## Crystals of space group Fd-3m: elastic constant C44, elastic constant C11, elastic constant C12 and lattice parameter a

Below are elastic constant C44, elastic constant C11, elastic constant C12 and lattice parameter a of 8 crystals of space group Fd-3m. All values come from PBE calculations in GPAW.

```
crystal   C44 (GPa)  C11 (GPa)  C12 (GPa)    a (Å)
Si3N4           321        512        184   7.8119
Ge3N4           214        361        152   8.3202
Sn3N4           127        248        121   9.1149
Ba2Ta2O7        104        241        107  11.0014
SiO2             78        183        127   7.5028
Ta2Zn2O7         63        259         82  10.2904
AlH3             36         70         17   9.0455
SnO2             24         86         73   8.8891
```

- The highest elastic constant C12 is found for Si3N4 and the lowest elastic constant C12 for AlH3, at 184 GPa and 17 GPa.
- Where the elastic constant C44 is higher, the elastic constant C12 is mostly higher as well.
- Sn3N4 departs from this. Its elastic constant C44 is higher than that of SiO2 (127 GPa against 78 GPa), yet its elastic constant C12 is lower (121 GPa against 127 GPa).